The table lists 9 films with (001) faces that contain oxygen with their electron affinity and band gap. All values were calculated with LDA in VASP 6.6.1. The crystal structures were relaxed beforehand with PBEsol.

```
crystal       crystal structure                    film  electron affinity (eV)  band gap (eV)
ZrSiO4(001)              I4_1/a                  10.5 Å                   3.640            4.1
HfO2(001)                rutile                   9.6 Å                   2.478            3.9
ZrO2(001)                P2_1/c                  10.4 Å                   3.898            3.5
CaMoO4(001)                   –   8 Å, O at the surface                   4.456            3.3
HfTiO4(001)                P2_1                  15.1 Å                   2.292            2.5
Ti3SO5(001)                   –  14 Å, S at the surface                   5.491            1.9
MgTa2O6(001)           P4_2/mnm                   4.6 Å                   6.237            1.5
TiO2(001)              I4_1/amd                  11.9 Å                   5.226            1.3
LiGaO2(001)            I4_1/amd                   6.4 Å                   4.709            1.2
```

In most cases, a crystal with a larger band gap has a smaller electron affinity. This is a tendency, not a law. HfTiO4(001) and ZrSiO4(001) are a counterexample. With 4.1 eV against 2.5 eV, ZrSiO4(001) has the larger band gap. But its electron affinity is larger: 3.640 eV, against 2.292 eV for HfTiO4(001). MgTa2O6(001) has the largest electron affinity in the table, 6.237 eV. HfTiO4(001) has the smallest, 2.292 eV.